Table of maximum shift of a host atom and density of states near the Fermi level for hydrogen interstitials

The table below lists the maximum shift of a host atom and density of states near the Fermi level of 9 hydrogen interstitials. I calculated all values with PBEsol in the unnamed code.

| crystal | crystal structure | defect | max. shift of a host atom (Å) | DOS within 0.4 eV of the Fermi level (states/eV per atom) |
|---|---|---|---|---|
| CoPtSi2 | Pmn2_1 | H interstitial, cell of 33 atoms | 0.144 | 0.24 |
| TiSi2 | Cmcm | H interstitial, cell of 31 atoms | 0.159 | 0.30 |
| Zr3Hf2N5 | C2/m | H interstitial, cell of 31 atoms | 0.129 | 0.30 |
| Ti6AlSiC4 | P-6m2 | H interstitial, cell of 49 atoms | 0.154 | 0.31 |
| ZnAgPt2 | Pmmm | H interstitial, +1% biaxial strain in the (100) plane, cell of 33 atoms | 0.073 | 0.34 |
| TaMoN2 | P-3m1 | H interstitial, cell of 33 atoms | 0.075 | 0.37 |
| ScC | rock salt | H interstitial, cell of 55 atoms | 0.067 | 0.68 |
| Ti5Ir6Mo | Pm | H interstitial, cell of 25 atoms | 0.080 | 0.70 |
| Re | hcp | H interstitial, cell of 49 atoms | 0.047 | 0.79 |

Crystals with a higher density of states near the Fermi level mostly have a smaller maximum shift of a host atom. The H interstitial in Ti5Ir6Mo and the H interstitial in ZnAgPt2 go against this: with 0.70 states/eV per atom against 0.34 states/eV per atom, the H interstitial in Ti5Ir6Mo has the higher density of states near the Fermi level, while its maximum shift of a host atom (0.080 Å) is larger than that of the H interstitial in ZnAgPt2 (0.073 Å). The 3 crystals that contain silicon have a mean density of states near the Fermi level of 0.28 states/eV per atom, the others one of 0.53 states/eV per atom. Of all the crystals here, the H interstitial in Re has the highest density of states near the Fermi level (0.79 states/eV per atom), while the H interstitial in CoPtSi2 has the lowest (0.24 states/eV per atom).